The mean nearest-neighbour distance and density of states near the Fermi level of 11 films with (101) faces fill the table below. None of these numbers is measured. VASP 6.6.1 computes them all with PBEsol.

| crystal | crystal structure | film | mean nearest-neighbour distance (Å) | DOS within 0.2 eV of the Fermi level (states/eV per atom) |
|---|---|---|---|---|
| ZnIn2(101) | I4/mcm | 10.5 Å | 2.80 | 0.447 |
| RhPb2(101) | I4/mcm | 11.0 Å | 2.78 | 0.632 |
| TiAl(101) | P4/mmm | 11.5 Å | 2.75 | 1.208 |
| FeSn2(101) | I4/mcm | 6.1 Å | 2.58 | 0.813 |
| SrCu2As2(101) | I4/mmm | 11.6 Å | 2.54 | 0.373 |
| KFe2As2(101) | I4/mmm | 7.1 Å | 2.49 | 0.807 |
| Ta2Co(101) | I4/mcm | 5.7 Å | 2.49 | 1.262 |
| FeGe2(101) | I4/mcm | 9.4 Å | 2.42 | 0.588 |
| CoMo2(101) | I4/mcm | 3.7 Å | 2.36 | 1.580 |
| AgO(101) | P4_2/mmc | 8.3 Å | 2.04 | 0.580 |
| CuO(101) | P4_2/mmc | 7.6 Å | 1.86 | 0.694 |

No crystal here has a density of states near the Fermi level above that of CoMo2(101), 1.580 states/eV per atom, and none falls below that of SrCu2As2(101), 0.373 states/eV per atom. The mean nearest-neighbour distances scatter without a clear trend when we order the crystals by density of states near the Fermi level.